For 6 crystals of space group I4_1md that contain oxygen, the table gives the lattice parameter a, maximum zone-centre phonon frequency without LO shift and minimum direct gap as calculated with r2SCAN. The calculations were run in the unnamed code. Unlike the other columns, the mean atomic mass needs no calculation, since it is fixed by the formula alone.

| crystal | mean atomic mass (u) | a (Å) | max. phonon at Γ, no LO shift (cm⁻¹) | minimum direct gap (eV) |
|---|---|---|---|---|
| HfSnO4 | 60.20 | 6.79 | 788 | 3.02 |
| ZrTiO4 | 33.85 | 6.70 | 799 | 2.91 |
| HfTiO4 | 48.39 | 6.68 | 813 | 2.93 |
| TiSnO4 | 38.43 | 6.62 | 780 | 2.20 |
| HfGeO4 | 52.52 | 6.55 | 846 | 2.71 |
| GeSnO4 | 42.56 | 6.51 | 831 | 1.92 |

The lattice parameter a mostly follows the minimum direct gap, so that a larger minimum direct gap tends to come with a larger lattice parameter a. One exception is HfTiO4 compared with ZrTiO4: its minimum direct gap is larger, 2.93 eV against 2.91 eV, but its lattice parameter a of 6.68 Å is smaller than the 6.70 Å of ZrTiO4.